### Crystals that contain lutetium: computed band gap and effective electron mass

optB88-vdW calculations with SIESTA 5.4.2 were performed for 7 crystals that contain lutetium, and the resulting band gap and effective electron mass are given in the table. The mean atomic mass is not a calculated result but follows directly from the chemical formula.

| crystal | structure | mean atomic mass (u) | band gap (eV) | electron mass (mₑ) |
|---|---|---|---|---|
| LuAlGa2Se6 | R3 | 81.52 | 0.321 | 0.1 |
| LiLu4InS8 | F-43m | 77.01 | 0.535 | 0.2 |
| LiLu4AlS8 | F-43m | 70.73 | 1.078 | 0.4 |
| LuSiO | R-3m | 73.02 | 0.754 | 0.7 |
| LuAlGa2S6 | R3 | 53.38 | 1.010 | 0.2 |
| LuAlGa2O6 | R3 | 43.74 | 2.764 | 0.3 |
| LiLu4ScS8 | F-43m | 72.02 | 1.924 | 0.6 |

In most cases, the band gap is smaller where the mean atomic mass is higher. This tendency is not followed by LiLu4ScS8 and LuAlGa2S6. Although the mean atomic mass of LiLu4ScS8 is higher (72.02 u against 53.38 u), its band gap of 1.924 eV is larger than the 1.010 eV of LuAlGa2S6. The upper end of the band gap range is occupied by LuAlGa2O6 (2.764 eV) and the lower end by LuAlGa2Se6 (0.321 eV).